The table below lists the elastic constant C13 and elastic constant C33 of 8 crystals of two elements, calculated with PBE in the unnamed code.

```
crystal	C13 (GPa)	C33 (GPa)
GeSe2 (I-42d)	15	29.8
SiSn7 (P3m1)	20	79.6
GeO2 (P3_121)	24	95.1
CdTe (P3_221)	32	63.7
SnC (P6_3mc)	47	274.6
NbSi2 (P6_222)	78	441.1
WPb2 (P6_422)	80	181.2
AlN (wurtzite)	97	352.3
```

With 97 GPa, the elastic constant C13 of AlN is the highest in the table. That of GeSe2, 15 GPa, is the lowest. A crystal with a higher elastic constant C13 usually also has a higher elastic constant C33, with some exceptions. One counterexample is CdTe, whose elastic constant C13 of 32 GPa is higher than that of SiSn7 (20 GPa). Its elastic constant C33 of 63.7 GPa is nevertheless lower than the 79.6 GPa found for SiSn7.